### Table of volume per atom, formation energy, density and band gap for crystals that contain oxygen

The following values of volume per atom, formation energy, density and band gap for 13 crystals that contain oxygen are calculated, not measured. The calculations used r2SCAN as implemented in the unnamed code.

| crystal | volume per atom (Å³) | formation energy (eV/atom) | density (g/cm³) | band gap (eV) |
|---|---|---|---|---|
| SrGeO3 (cubic perovskite) | 11.0 | -2.4391 | 6.29 | 0.952 |
| V2Au4O7 (P-3m1) | 13.6 | -0.8987 | 9.41 | 0.000 |
| NaMgAlO3 (C2/c) | 11.3 | -2.5149 | 2.99 | 3.362 |
| BaLaCo2O6 (P4/mmm) | 11.6 | -2.2311 | 7.04 | 0.000 |
| NbBiO4 (I4_1/a) | 13.4 | -2.2798 | 7.56 | 3.237 |
| InBiTeO2 (I4mm) | 19.2 | -1.0308 | 8.36 | 0.000 |
| Sr2LiReO6 (Fm-3m) | 12.1 | -2.5737 | 6.38 | 2.127 |
| Cr2NiO3 (P-3m1) | 9.7 | -1.4183 | 5.99 | 0.000 |
| CaInAsO (P6_3mc) | 21.3 | -1.6289 | 4.79 | 1.299 |
| TaIrO4 (Cmmm) | 11.3 | -2.0140 | 10.72 | 0.000 |
| BaAl2O4 (P6_322) | 14.9 | -3.3247 | 4.07 | 4.543 |
| Hf4C3O (R-3m) | 12.4 | -1.5438 | 12.82 | 0.000 |
| SrCaTiPtO6 (I-4) | 11.8 | -2.5756 | 6.59 | 1.332 |

Crystals with a larger band gap generally have a lower formation energy, though not without exception. NaMgAlO3 and SrCaTiPtO6 run against this trend. The band gap of NaMgAlO3 is larger (3.362 eV versus 1.332 eV), while its formation energy is higher (-2.5149 eV/atom versus -2.5756 eV/atom).